# Computed density of states near the Fermi level and Fermi velocity for crystals of two elements

This table covers 9 crystals of two elements. Its columns give the density of states near the Fermi level and Fermi velocity, computed with PBE+rVV10L using VASP 6.6.1. Before these calculations, the crystal structures had been relaxed. The method for that was PBEsol. The mean atomic mass needs no calculation of this kind. You can read it off the formula.

| crystal | structure | DOS within 0.2 eV of the Fermi level (states/eV per atom) | mean atomic mass (u) | mean Fermi velocity (×10⁵ m/s) |
|---|---|---|---|---|
| Mn3Ge | Cu3Au type | 1.1 | 59.4 | 1.9 |
| Ru3Ge | Cu3Au type | 1.7 | 94.0 | 2.5 |
| TiIn | P4/mmm | 0.8 | 81.3 | 3.7 |
| PtMo | Pmma | 0.7 | 145.5 | 3.8 |
| NbRu | Cmmm | 1.2 | 97.0 | 4.5 |
| WGe2 | I4/mmm | 0.3 | 109.7 | 4.6 |
| WAs2 | I4/mmm | 0.6 | 111.2 | 5.7 |
| WMo | Cmme | 0.5 | 139.9 | 7.4 |
| AlCu | R-3m | 0.3 | 45.3 | 9.3 |

Now compare the density of states near the Fermi level with the Fermi velocity. Crystals whose density of states near the Fermi level is higher mostly have a lower Fermi velocity. This is a tendency, not a strict rule. NbRu and TiIn break the pattern. The density of states near the Fermi level of NbRu is higher: 1.2 states/eV per atom against 0.8 states/eV per atom. But its Fermi velocity is higher: 4.5 ×10⁵ m/s against 3.7 ×10⁵ m/s. In the table, AlCu has the highest Fermi velocity. That value is 9.3 ×10⁵ m/s. At the other end sits Mn3Ge, with 1.9 ×10⁵ m/s. Look at the 3 crystals that contain germanium. On average their Fermi velocity is 3.0 ×10⁵ m/s. For the rest it is 5.7 ×10⁵ m/s.